**Computed maximum gap near the Fermi level and maximum atomic spin moment of point defects in crystals that contain zinc**

For 7 point defects in crystals that contain zinc, the maximum gap near the Fermi level and maximum atomic spin moment were calculated with HSE03 in the unnamed code. The results are given below. The crystal structures were relaxed with r2SCAN before these calculations.

<table>
<tr><th>crystal</th><th>crystal structure</th><th>defect</th><th>max. gap near the Fermi level (eV)</th><th>max. spin moment of an atom (μB)</th></tr>
<tr><td>Zn2SiGeAs4</td><td>I-4</td><td>Fe-doped, cell of 32 atoms</td><td>0.472</td><td>3.5</td></tr>
<tr><td>MgZn3Cd2O6</td><td>Cm</td><td>Cd vacancy (site 2 of 2), cell of 35 atoms</td><td>1.374</td><td>0.5</td></tr>
<tr><td>Zn3CdO4</td><td>P3m1</td><td>Cd vacancy (site 2 of 2), cell of 47 atoms</td><td>0.891</td><td>0.5</td></tr>
<tr><td>CaZnC2O6</td><td>R-3</td><td>B-doped, cell of 40 atoms</td><td>5.085</td><td>0.2</td></tr>
<tr><td>ZnTe</td><td>zinc blende</td><td>Ta-doped, cell of 32 atoms</td><td>1.393</td><td>1.3</td></tr>
<tr><td>Mg2ZnCdO4</td><td>P4/mmm</td><td>F interstitial, cell of 33 atoms</td><td>1.951</td><td>0.2</td></tr>
<tr><td>Zn2SiO4</td><td>I-42d</td><td>Zn vacancy, cell of 27 atoms</td><td>3.977</td><td>0.3</td></tr>
</table>

In general, a larger maximum gap near the Fermi level goes with a smaller maximum atomic spin moment in this table. One exception is Ta-doped ZnTe compared with the Cd vacancy in Zn3CdO4. Its maximum gap near the Fermi level of 1.393 eV exceeds the 0.891 eV of the Cd vacancy in Zn3CdO4, while its maximum atomic spin moment of 1.3 μB is larger than the 0.5 μB of the Cd vacancy in Zn3CdO4.